**Crystals of space group Cmmm: density of states near the Fermi level and net spin moment per atom**

Calculated values of density of states near the Fermi level and net spin moment per atom for 12 crystals of space group Cmmm follow. Method: PBE, program: GPAW. Unlike the other columns, mean atomic mass follows directly from the formula.

```
crystal,DOS within 0.2 eV of the Fermi level (states/eV per atom),net moment per atom (μB),mean atomic mass (u)
Fe3Pd,0.831,2.1,68.49
Fe3Co2Pd,0.973,2.1,65.30
Fe3Co2Pt,0.960,2.0,80.08
Fe5NiPt2,0.875,1.9,91.01
Fe5Pt2Os,1.205,1.4,107.45
GaFe2B2,0.353,0.5,40.61
AlFe2B2,0.379,0.5,32.06
CrCuF4,0.365,0.5,31.92
CrSnS4,0.494,0.4,49.82
TiCrO4,0.281,0.3,27.31
TaNiO4,0.313,0.2,50.61
CrCoF4,0.632,0.2,31.15
```

Of all entries, Fe5Pt2Os reaches the highest density of states near the Fermi level (1.205 states/eV per atom), while TiCrO4 has the lowest (0.281 states/eV per atom). As a rule, the entries with higher densities of states near the Fermi level also show higher mean atomic masses. The trend breaks for CrCoF4 and TaNiO4. Although the density of states near the Fermi level of CrCoF4 is higher, at 0.632 states/eV per atom against 0.313 states/eV per atom, its mean atomic mass of 31.15 u is lower than the 50.61 u of TaNiO4. The 3 crystals that contain platinum have a mean density of states near the Fermi level of 1.013 states/eV per atom, the others one of 0.513 states/eV per atom.